## Outward shift of the neighbours, defect formation energy and maximum shift of a host atom across nitrogen vacancies in crystals that contain nitrogen

For 10 nitrogen vacancies in crystals that contain nitrogen the table gives outward shift of the neighbours, defect formation energy and maximum shift of a host atom, each value calculated at the PBE level with VASP.

```
crystal     crystal structure                                               defect  mean outward shift of neighbours (Å)  defect formation energy (eV)  max. shift of a host atom (Å)
SrN2                   I4/mmm                          N vacancy, cell of 23 atoms                                −0.448                          0.68                           0.45
ScGaN2                   R-3m                          N vacancy, cell of 27 atoms                                 0.050                          3.06                           0.06
Al7GaP2N6                  Cm            N vacancy (site 5 of 6), cell of 31 atoms                                −0.057                          3.60                           0.30
Sc4In3N7                 R-3m            N vacancy (site 1 of 4), cell of 41 atoms                                 0.109                          3.27                           0.11
La3Sc2InN6               P3m1            N vacancy (site 1 of 6), cell of 35 atoms                                 0.186                          0.89                           0.31
Al4GaInN6                P3m1            N vacancy (site 1 of 6), cell of 35 atoms                                −0.021                          1.32                           0.36
Hf4C3N                  Pm-3m                          N vacancy, cell of 31 atoms                                 0.081                          3.78                           0.08
Sc5InN6                  Cmmm            N vacancy (site 4 of 4), cell of 23 atoms                                 0.022                          1.77                           0.18
AlIn2N3                Cmc2_1           N vacancy (next to 2 Al), cell of 23 atoms                                 0.267                          2.76                           0.36
ZrHfN2                 P4/mmm  N vacancy (next to 4 Hf and 2 Zr), cell of 31 atoms                                 0.011                          3.15                           0.04
```

Of all the crystals here, the maximum shift of a host atom is largest for the N vacancy in SrN2 (0.45 Å) and smallest for the N vacancy in ZrHfN2 (0.04 Å). On the whole, the higher the defect formation energy, the smaller the maximum shift of a host atom, as a rule rather than without fail. The tendency does not hold for every pair. The N vacancy in Al7GaP2N6 has the higher defect formation energy (3.60 eV against 3.06 eV for the N vacancy in ScGaN2), yet its maximum shift of a host atom of 0.30 Å is larger than that of the N vacancy in ScGaN2, at 0.06 Å. The 3 crystals that contain aluminium have a mean maximum shift of a host atom of 0.34 Å, while the others average 0.18 Å. These are neutral defects, and each energy is for atoms exchanged with the pure elements.